### Results for crystals that contain manganese: density, net spin moment per atom and degree of spin polarisation near the Fermi level

Below: density, net spin moment per atom and degree of spin polarisation near the Fermi level for 10 crystals that contain manganese, as calculated with rev-vdW-DF2 in VASP 6.6.1.

| crystal | density (g/cm³) | net moment per atom (μB) | degree of spin polarisation (%) |
|---|---|---|---|
| MnNiS2 (R3m) | 4.370 | 0.58 | 1.70 |
| MnGe (P2_13) | 7.956 | 0.97 | 3.63 |
| MnMoAs2Cl2 (Cm) | 5.301 | 0.42 | 4.25 |
| MnGa2S4 (R3m) | 3.777 | 0.61 | 5.06 |
| MnPtSb (P4_2/mmc) | 10.108 | 1.45 | 15.14 |
| MnNiSb2S6 (C2) | 4.479 | 0.25 | 15.66 |
| Mn2Ge2TeSe3 (Pm) | 5.786 | 1.20 | 15.89 |
| MnFeTe2 (P-4m2) | 7.051 | 0.95 | 26.45 |
| MnBiO3 (cubic perovskite) | 8.910 | 0.74 | 28.86 |
| MnBiO3 (R3c) | 8.488 | 0.80 | 97.39 |

The table showed a tendency for the net spin moment per atom to be larger in crystals whose density was higher. Against this tendency, the net spin moment per atom of MnBiO3 (cubic perovskite) (0.74 μB) was smaller than that of Mn2Ge2TeSe3 (1.20 μB), even though MnBiO3 (cubic perovskite) had the higher density (8.910 g/cm³ against 5.786 g/cm³). Averaged over the 3 crystals that contain sulfur, the density was 4.209 g/cm³, against 7.657 g/cm³ for the rest. The density was highest for MnPtSb (10.108 g/cm³) and lowest for MnGa2S4 (3.777 g/cm³).